**Maximum shift of a host atom and defect formation energy for a set of oxygen interstitials**

The table lists 12 oxygen interstitials with their maximum shift of a host atom and defect formation energy. We calculate all values with MACE-MPA-0 in MACE 0.3.16.

```
crystal     crystal structure                            defect  max. shift of a host atom (Å)  defect formation energy (eV)
PdO                  P4_2/mmc  O interstitial, cell of 33 atoms                           0.26                         2.153
B6PN5                    P31m  O interstitial, cell of 37 atoms                           0.65                         1.749
Lu2Si2O7                 C2/m  O interstitial, cell of 34 atoms                           0.42                         1.482
ZrO2                 P4_2/mnm  O interstitial, cell of 25 atoms                           0.52                         1.299
InPt5P                 P4/mmm  O interstitial, cell of 29 atoms                           0.47                         1.205
HfTiPb2O6                P4mm  O interstitial, cell of 31 atoms                           0.74                         1.169
ScN                 rock salt  O interstitial, cell of 33 atoms                           0.51                         1.141
Ge2N2O                 Cmc2_1  O interstitial, cell of 31 atoms                           0.52                         0.848
Al2GaIn3N6                 Cm  O interstitial, cell of 37 atoms                           0.67                        −0.125
ScAlN2                   P3m1  O interstitial, cell of 37 atoms                           0.71                        −0.461
HfSi2                    Cmcm  O interstitial, cell of 31 atoms                           0.32                        −1.281
Si3Ge2SnC2                R3m  O interstitial, cell of 33 atoms                           0.45                        −2.385
```

The maximum shift of a host atom of the O interstitial in HfTiPb2O6 is 0.74 Å. This is the largest value here. The smallest value belongs to the O interstitial in PdO, at 0.26 Å. In this table the defect formation energy and the maximum shift of a host atom show no clear relation. The mean maximum shift of a host atom is 0.40 Å for the 3 crystals that contain silicon and 0.56 Å for all others. The defects are neutral. Their energies are for atoms exchanged with the pure elements.